## Computed density of states near the Fermi level and mean nearest-neighbour distance of selected sheets that contain lead

The table lists the density of states near the Fermi level and mean nearest-neighbour distance of 6 sheets that contain lead, calculated with PBE in GPAW.

| crystal | DOS within 0.2 eV of the Fermi level (states/eV per atom) | mean nearest-neighbour distance (Å) |
|---|---|---|
| CrMoPb2Te6 | 0.7 | 2.80 |
| PbTeS | 0.9 | 2.91 |
| HfPbTe2Se2 | 0.4 | 2.77 |
| TaPbPCl | 0.3 | 2.56 |
| CuPbO2 | 0.2 | 2.06 |
| SiSnPbC | 0.2 | 2.21 |

There is a tendency for the density of states near the Fermi level to be higher in crystals whose mean nearest-neighbour distance is larger.